This table covers gap between filled and empty levels and maximum atomic spin moment for 11 point defects in crystals that contain nitrogen. The numbers come from calculations. They were run in SIESTA with PBEsol.

| crystal | crystal structure | defect | gap between filled and empty levels (eV) | max. spin moment of an atom (μB) |
|---|---|---|---|---|
| Sc5Al2N7 | I-4m2 | 7.14% C | 0.388 | 0.53 |
| Si3Ge3N8 | Cc | N-on-Si antisite (site 1 of 3), cell of 28 atoms | 0.181 | 0.30 |
| BN | Cmc2_1 | Si-doped, +1% biaxial strain in the (11-20) plane, cell of 32 atoms | 0.102 | 0.26 |
| NaNO2 | Imm2 | W-doped, cell of 32 atoms | 0.102 | 0.13 |
| B2PN | Cm | P vacancy (site 2 of 3), cell of 35 atoms | 0.040 | 0.51 |
| Ba2H3NO6 | P-62m | Na-doped, cell of 24 atoms | 0.000 | 0.16 |
| Ba3BiN | P6_3/mmc | 16.7% Al | 0.000 | 0.73 |
| InN | zinc blende | Mn-doped, cell of 32 atoms | 0.000 | 3.18 |
| Al2PN | R3m | P-on-Al antisite (4-fold site), cell of 28 atoms | 0.000 | 0.00 |
| GaInN2 | P3m1 | Ga vacancy (site 2 of 2), +2.4% biaxial strain in the (0001) plane, cell of 31 atoms | 0.000 | 0.69 |
| TaNb2N3 | R32 | Nb vacancy, −1% biaxial strain in the (0001) plane, cell of 23 atoms | 0.000 | 0.12 |

Among these crystals, Mn-doped InN has the largest maximum atomic spin moment. The P-on-Al antisite in Al2PN has the smallest one. There is no clear trend between the maximum atomic spin moment and the gap between filled and empty levels. High and low values are mixed.